**Table of effective electron mass, band gap and density for crystals that contain oxygen**

Calculated effective electron mass, band gap and density of 18 crystals that contain oxygen. Method PBEsol, program unnamed.

```json
[
  {"crystal": "PbSb2O6 (R3)", "electron mass (mₑ)": 1.0, "band gap (eV)": 0.99, "density (g/cm³)": 6.85},
  {"crystal": "BaAuO2 (C2/m)", "electron mass (mₑ)": 0.9, "band gap (eV)": 1.15, "density (g/cm³)": 8.64},
  {"crystal": "SiGeO4 (I-4)", "electron mass (mₑ)": 0.5, "band gap (eV)": 4.74, "density (g/cm³)": 2.96},
  {"crystal": "ZrHf3O8 (P-42m)", "electron mass (mₑ)": 0.8, "band gap (eV)": 4.37, "density (g/cm³)": 9.50},
  {"crystal": "ZrHf2Pb3O9 (P4mm)", "electron mass (mₑ)": 0.3, "band gap (eV)": 2.14, "density (g/cm³)": 9.44},
  {"crystal": "In2Pb3O5F2 (I4/mmm)", "electron mass (mₑ)": 0.5, "band gap (eV)": 1.87, "density (g/cm³)": 8.60},
  {"crystal": "Sr2CaMoO6 (I4/m)", "electron mass (mₑ)": 0.9, "band gap (eV)": 2.33, "density (g/cm³)": 5.00},
  {"crystal": "WO3 (Pbcn)", "electron mass (mₑ)": 0.4, "band gap (eV)": 1.39, "density (g/cm³)": 7.04},
  {"crystal": "Ac4BrCl3O4 (I4mm)", "electron mass (mₑ)": 0.5, "band gap (eV)": 4.16, "density (g/cm³)": 7.55},
  {"crystal": "Mn2Sb2O7 (Fd-3m)", "electron mass (mₑ)": 1.1, "band gap (eV)": 0.34, "density (g/cm³)": 6.28},
  {"crystal": "ZrTiGe2O6 (Pmm2)", "electron mass (mₑ)": 0.4, "band gap (eV)": 1.49, "density (g/cm³)": 4.83},
  {"crystal": "SrTiO3 (P6_3/mmc)", "electron mass (mₑ)": 0.6, "band gap (eV)": 1.82, "density (g/cm³)": 5.01},
  {"crystal": "Cd4SiSnO8 (F-43m)", "electron mass (mₑ)": 0.2, "band gap (eV)": 0.58, "density (g/cm³)": 6.74},
  {"crystal": "Zr2SO3 (Pmn2_1)", "electron mass (mₑ)": 0.5, "band gap (eV)": 0.91, "density (g/cm³)": 6.16},
  {"crystal": "AlGaCu2O4 (P-3m1)", "electron mass (mₑ)": 0.5, "band gap (eV)": 1.37, "density (g/cm³)": 5.74},
  {"crystal": "In2CdSiO6 (R-3)", "electron mass (mₑ)": 0.2, "band gap (eV)": 1.19, "density (g/cm³)": 6.82},
  {"crystal": "GeSn3O8 (P-4m2)", "electron mass (mₑ)": 0.2, "band gap (eV)": 0.96, "density (g/cm³)": 5.94},
  {"crystal": "HfMoO5 (Pmc2_1)", "electron mass (mₑ)": 2.2, "band gap (eV)": 0.56, "density (g/cm³)": 4.83}
]
```

In this table, density does not follow band gap in any clear way. The highest density belongs to ZrHf3O8 at 9.50 g/cm³, the lowest density to SiGeO4 at 2.96 g/cm³. 3 crystals contain germanium. Their mean density is 4.58 g/cm³, that of the others 6.95 g/cm³. Not all crystals listed here are necessarily possible to make. Some exist only on paper, and calculations like these do not settle the question.